### Computed ionisation energy, electron affinity and band gap for a set of films with (0001) faces

Values of ionisation energy, electron affinity and band gap are given for 9 films with (0001) faces. They were obtained from PBEsol calculations run in Quantum ESPRESSO 7.5.

| crystal | crystal structure | film | ionisation energy (eV) | electron affinity (eV) | band gap (eV) |
|---|---|---|---|---|---|
| LiNbO3(0001) | R-3 | 9.5 Å | 6.79 | 2.735 | 4.05 |
| Al2O3(0001) | R-3c | 4.3 Å | 5.59 | 2.164 | 3.42 |
| C(0001) | P6_3/mmc | 4.1 Å, H-capped | 4.08 | 1.077 | 3.01 |
| MgTi2GeO6(0001) | – | 9 Å, Ge at the surface | 6.19 | 3.705 | 2.49 |
| ZnSnO3(0001) | R-3 | 9.4 Å | 6.98 | 4.870 | 2.11 |
| Al2S3(0001) | R-3c | 10.9 Å | 6.98 | 5.694 | 1.29 |
| SiSn(0001) | P-6m2 | 13.9 Å, H-capped | 4.34 | 4.103 | 0.24 |
| Ge(0001) | P6_3/mmc | 13.2 Å, H-capped | 4.32 | 4.146 | 0.17 |
| Sn(0001) | P6_3/mmc | 15.1 Å, H-capped | 4.43 | 4.395 | 0.00 |

Crystals with a larger band gap tend to have a smaller electron affinity. A deviation: LiNbO3(0001) has band gap 4.05 eV and electron affinity 2.735 eV, while C(0001) has band gap 3.01 eV and electron affinity 1.077 eV. Although the band gap of LiNbO3(0001) is larger, its electron affinity is larger. Another exception concerns ZnSnO3(0001) and SiSn(0001). Although ZnSnO3(0001) has a larger band gap than SiSn(0001) (2.11 eV against 0.24 eV), its electron affinity is larger: 4.870 eV against 4.103 eV. Crystals that contain oxygen (4 in the table) average 3.02 eV in band gap, against 0.94 eV for the others. No crystal in the table exceeds LiNbO3(0001) in band gap (4.05 eV), and none falls below Sn(0001) (0.00 eV).